This table collects calculated minimum direct gap and effective electron mass for 17 crystals that contain aluminium, obtained with PBE as implemented in SIESTA. The crystal structures were relaxed with PBEsol before these calculations. Mean atomic masses were obtained from the formulas, not from the calculations.

```
crystal	structure	minimum direct gap (eV)	mean atomic mass (u)	electron mass (mₑ)
ScTa2AlO8	P2	3.78	46.8	1.844
ScAl4BN6	P3m1	2.44	20.6	0.758
ZnAl4SnO8	C2/m	1.48	30.0	0.606
YAlSi2O7	C2	5.01	25.8	0.506
LiAlO2	P4_12_12	4.73	16.5	0.470
Lu2YAlO6	I4/m	3.06	56.2	0.369
MgZnAl4O8	F-43m	4.60	23.3	0.365
MgAl2Se2S2	I4_1md	1.93	42.9	0.363
Zn2Al3InO8	R-3m	3.10	32.5	0.302
TaAlGe2O6	Fm-3m	2.05	44.9	0.276
Al3InCd2O8	Cm	1.27	39.2	0.275
AlInO3	R32	2.81	38.0	0.262
Al2GaInN4	P3m1	1.10	36.8	0.244
Zn3AlGaO6	R3m	1.51	35.3	0.237
GaAlSb2	Cm	0.82	85.1	0.129
AlGa4As4P	Cm	1.18	63.7	0.071
Al2Ga3InSb6	Cm	0.33	92.4	0.038
```

On the whole, the effective electron mass follows the minimum direct gap, with a larger minimum direct gap usually accompanied by a larger effective electron mass. This does not hold for Zn2Al3InO8 and ZnAl4SnO8. The minimum direct gap of Zn2Al3InO8 is larger (3.10 eV against 1.48 eV), while its effective electron mass is smaller (0.302 mₑ against 0.606 mₑ). In the data for MgZnAl4O8 and ScAl4BN6, too, the tendency does not hold. The minimum direct gap is larger for MgZnAl4O8 (4.60 eV) than for ScAl4BN6 (2.44 eV), yet the effective electron mass of MgZnAl4O8 is smaller, with 0.365 mₑ against 0.758 mₑ. Averaged over the 5 crystals that contain gallium, the effective electron mass is 0.144 mₑ, compared with 0.533 mₑ for the rest. For effective electron mass, the extremes are ScTa2AlO8 with 1.844 mₑ and Al2Ga3InSb6 with 0.038 mₑ.